What follows is a table of 15 crystals that contain carbon. The shear modulus, formation energy and minimum optical phonon frequency in it were calculated at the PET-OMat-S level with UPET.

| crystal | structure | shear modulus (GPa) | formation energy (eV/atom) | min. optical phonon at Γ (cm⁻¹) |
|---|---|---|---|---|
| GeSn6C | Cm | 17.48 | 0.3887 | 23.8 |
| Al2CS | P3m1 | 58.38 | -0.4698 | 150.8 |
| Ti3TaC4 | P-43m | 54.51 | -0.2156 | 169.4 |
| HfTiC2 | P6_3mc | 42.47 | -0.3973 | 92.1 |
| Ta4CN | P312 | 126.37 | -0.8008 | 79.2 |
| Nb2PbC | P6_3/mmc | 71.27 | -0.3051 | 52.3 |
| HfNbMo2C2 | P3m1 | 89.48 | -0.3925 | 55.7 |
| Nb3CN2 | I4/mmm | 140.14 | -0.8256 | 123.8 |
| Co2TeC | Pmn2_1 | 44.32 | 0.2509 | 97.1 |
| ErZrC4 | Pmmm | 49.25 | 0.2409 | -228.6 |
| Ge3C | C2/m | 62.06 | 0.4214 | 99.8 |
| Hf5TaSi2C4 | P-3m1 | 117.82 | -0.8585 | 46.8 |
| Ta5VC2N4 | Cm | 167.55 | -0.8820 | 130.3 |
| CrMoTe2C2 | P2/m | 57.73 | 0.7403 | -387.1 |
| VW2CN2 | P3m1 | 201.21 | -0.5040 | 104.8 |

On the whole, shear modulus and formation energy move in opposite directions here. Where the shear modulus is higher, the formation energy is usually lower. For Ge3C and HfTiC2, the shear modulus is 62.06 GPa and 42.47 GPa, and the formation energy is 0.4214 eV/atom and -0.3973 eV/atom. Here the crystal with the higher shear modulus has the higher formation energy, against the tendency. Although Al2CS and CrMoTe2C2 nearly match in shear modulus (58.38 GPa, 57.73 GPa), their formation energy values of -0.4698 eV/atom and 0.7403 eV/atom are clearly apart. Splitting the table helps here: 4 crystals contain nitrogen, with a mean shear modulus of 158.82 GPa, while the others average 60.43 GPa. The shear modulus ranges from 17.48 GPa for GeSn6C up to 201.21 GPa for VW2CN2. In the phonon table, a negative frequency is how an imaginary frequency is reported. An imaginary mode tells you that the structure is not stable in this form.